Mean nearest-neighbour distance and surface energy computed for films with (11-20) faces

Calculations with PET-MAD-S 1.6 in UPET 0.3.1 give the mean nearest-neighbour distance and surface energy of the 10 films with (11-20) faces shown in the table.

<table>
<tr><th>crystal</th><th>crystal structure</th><th>film</th><th>mean nearest-neighbour distance (Å)</th><th>surface energy (J/m²)</th></tr>
<tr><td>SiC2(11-20)</td><td>P-3m1</td><td>8.7 Å</td><td>1.60</td><td>1.8</td></tr>
<tr><td>HfSiC2(11-20)</td><td>P6_3mc</td><td>5.0 Å</td><td>1.90</td><td>1.8</td></tr>
<tr><td>Mo2C(11-20)</td><td>P-3m1</td><td>6.1 Å</td><td>2.05</td><td>3.0</td></tr>
<tr><td>In2AsN(11-20)</td><td>R3m</td><td>5.8 Å</td><td>2.24</td><td>0.6</td></tr>
<tr><td>Zn2TeS(11-20)</td><td>P3m1</td><td>4.0 Å</td><td>2.34</td><td>0.2</td></tr>
<tr><td>CaHgI2F2(11-20)</td><td>R-3m</td><td>7.8 Å</td><td>2.41</td><td>0.0</td></tr>
<tr><td>CdHgS2(11-20)</td><td>P3m1</td><td>8.3 Å</td><td>2.48</td><td>0.3</td></tr>
<tr><td>MgCdTeS(11-20)</td><td>P3m1</td><td>8.6 Å</td><td>2.51</td><td>0.3</td></tr>
<tr><td>MgPbTeSe(11-20)</td><td>R3m</td><td>4.3 Å</td><td>2.69</td><td>0.2</td></tr>
<tr><td>Cd5Te4S(11-20)</td><td>R3m</td><td>6.9 Å</td><td>2.70</td><td>0.3</td></tr>
</table>

- The mean nearest-neighbour distance and the surface energy tend to run in opposite directions: where the mean nearest-neighbour distance is larger, the surface energy is usually lower.
- An exception: Cd5Te4S(11-20) has a larger mean nearest-neighbour distance than CaHgI2F2(11-20) (2.70 Å and 2.41 Å), but the surface energy of Cd5Te4S(11-20), 0.3 J/m², is higher than that of CaHgI2F2(11-20), 0.0 J/m².
- The 3 crystals that contain carbon have a mean surface energy of 2.2 J/m². The others have a mean of 0.3 J/m².
- The surface energy is highest for Mo2C(11-20) and lowest for CaHgI2F2(11-20), at 3.0 J/m² and 0.0 J/m² respectively.